**Crystals that contain chromium: density, formation energy and maximum atomic spin moment**

This page gathers density, formation energy and maximum atomic spin moment for 6 crystals that contain chromium. None of these numbers are measured. They come from optB88-vdW calculations run in SIESTA.

<table>
<tr><th>crystal</th><th>structure</th><th>density (g/cm³)</th><th>formation energy (eV/atom)</th><th>max. spin moment of an atom (μB)</th></tr>
<tr><td>Cr3Fe2O8</td><td>R3m</td><td>4.731</td><td>-1.9429</td><td>3.7</td></tr>
<tr><td>CrCl2</td><td>Pnn2</td><td>3.085</td><td>-1.2650</td><td>3.8</td></tr>
<tr><td>CrMoN2</td><td>R-3m</td><td>7.567</td><td>-0.7018</td><td>2.6</td></tr>
<tr><td>Ta5CrC6</td><td>C2/m</td><td>12.979</td><td>-0.5902</td><td>2.1</td></tr>
<tr><td>BaCr2As2</td><td>I4/mmm</td><td>5.961</td><td>-0.5567</td><td>2.6</td></tr>
<tr><td>CrPI</td><td>P-6m2</td><td>4.532</td><td>-0.1985</td><td>4.0</td></tr>
</table>

If you compare pairs of crystals, the one with the higher density mostly has the smaller maximum atomic spin moment. Compare CrPI with CrCl2: CrPI has a higher density (4.532 g/cm³ versus 3.085 g/cm³), and still its maximum atomic spin moment of 4.0 μB is larger than the 3.8 μB of CrCl2. The maximum atomic spin moment ranges from 2.1 μB for Ta5CrC6 up to 4.0 μB for CrPI.